### Crystals of space group P3m1 that contain oxygen: formation energy, elastic constant C12, elastic constant C13 and Young's modulus

The table below lists the formation energy, elastic constant C12, elastic constant C13 and Young's modulus of 7 crystals of space group P3m1 that contain oxygen, calculated with PBEsol in VASP.

<table>
<tr><th>crystal</th><th>formation energy (eV/atom)</th><th>C12 (GPa)</th><th>C13 (GPa)</th><th>Young's modulus (GPa)</th></tr>
<tr><td>YAlO3</td><td>−3.1136</td><td>133.9</td><td>65</td><td>92.50</td></tr>
<tr><td>YGaO3</td><td>−2.6361</td><td>123.2</td><td>66</td><td>113.30</td></tr>
<tr><td>Rb2KTaNb2O9</td><td>−2.6342</td><td>91.6</td><td>61</td><td>101.80</td></tr>
<tr><td>ZnCdO2</td><td>−1.2072</td><td>92.5</td><td>98</td><td>67.99</td></tr>
<tr><td>ScInO3</td><td>−2.5397</td><td>160.9</td><td>100</td><td>112.72</td></tr>
<tr><td>Zr2HfPb3O9</td><td>−2.6025</td><td>106.3</td><td>86</td><td>153.39</td></tr>
<tr><td>MgZnO2</td><td>−2.1006</td><td>115.1</td><td>101</td><td>116.82</td></tr>
</table>

As a rule, the formation energy tends to be higher where the elastic constant C13 is higher. Against the tendency, the formation energy of YAlO3 is lower than that of Rb2KTaNb2O9 (−3.1136 eV/atom against −2.6342 eV/atom), even though YAlO3 has the higher elastic constant C13 (65 GPa against 61 GPa).